**Calculated density and volume per atom for crystals that contain tellurium**

The unnamed code was used to calculate the density and volume per atom of 14 crystals that contain tellurium with PBE, and the results were entered in the table.

```
crystal             density (g/cm³)  volume per atom (Å³)
Mg3TeSe2 (P6/mmm)             2.341                 42.37
Na3ScTe (P4mm)                2.507                 32.00
Be4Te (Im-3m)                 3.164                 17.18
Mg5Te2 (R-3m)                 3.479                 25.69
Mg3Te2O (P4/mmm)              4.288                 22.21
SrTe7 (R-3m)                  5.037                 40.42
YTaTe2I (P4/mmm)              5.489                 39.45
GeSn2Te4 (C2/m)               6.046                 32.19
Bi2Te2O3 (P6/mmm)             6.082                 28.13
SiBi2Te5 (Cmcm)               6.143                 36.63
MoTe5 (P4/mmm)                6.197                 32.78
InCdTe2 (I4/mcm)              6.526                 30.69
CdTe3 (Cu3Au type)            7.257                 28.33
Bi6Te (P6/mmm)                9.563                 34.27
```

The volume per atom ranged from 17.18 Å³ for Be4Te to 42.37 Å³ for Mg3TeSe2. The density and the volume per atom showed no evident connection among these crystals. The relation used was that density equals mean atomic mass over volume per atom. For masses in u and volumes in Å³, this ratio was multiplied by 1.6605 to obtain g/cm³.